### Crystals of space group Pmmn: lattice thermal conductivity at 300 K and band gap

Below are the lattice thermal conductivity at 300 K and band gap of 6 crystals of space group Pmmn. None of these numbers are measured. They come from r2SCAN calculations done in the unnamed plane-wave code.

```
crystal  lattice thermal conductivity at 300 K (W/(m K))  band gap (eV)
V2O5                                                 6.3            2.2
Nb2O5                                                9.7            2.8
YScN2                                               10.2            0.4
ScAlN2                                              11.4            1.3
Ta2O5                                               12.7            2.9
ScInN2                                              12.7            2.2
```

Comparing the lattice thermal conductivity at 300 K with the band gap across the table, no obvious trend shows up. The band gap is largest for Ta2O5, with 2.9 eV, and smallest for YScN2, with 0.4 eV.